**Crystals that contain silicon: volume per atom, elastic constant C44 and elastic constant C12**

Calculations with SevenNet at the SevenNet-l3i5 level have now been completed for 8 crystals that contain silicon, and the table gives their volume per atom, elastic constant C44 and elastic constant C12.

| crystal | structure | volume per atom (Å³) | C44 (GPa) | C12 (GPa) |
|---|---|---|---|---|
| SiPbC2 | R3m | 14.1 | 62.86 | 40.7 |
| MoSiC2 | P6_3mc | 11.5 | 29.43 | 202.0 |
| NiPtSi | half-Heusler | 14.1 | 34.08 | 140.3 |
| HfSi2SnO8 | I-4m2 | 11.0 | 84.10 | 60.0 |
| CoNiMoSi6 | I4mm | 14.0 | 71.88 | 152.2 |
| WSiGe | I4mm | 14.5 | 108.77 | 235.1 |
| ZnSiN2 | R3m | 10.7 | 69.44 | 130.5 |
| Fe6SiSn | R-3m | 12.5 | 35.60 | 129.4 |

In this table, volume per atom and elastic constant C44 show no clear relation to each other. The highest elastic constant C44 in the table belongs to WSiGe, at 108.77 GPa, and the lowest to MoSiC2, at 29.43 GPa. Close in volume per atom, at 14.1 Å³ and 14.0 Å³, NiPtSi and CoNiMoSi6 still lie well apart in elastic constant C44, with 34.08 GPa and 71.88 GPa.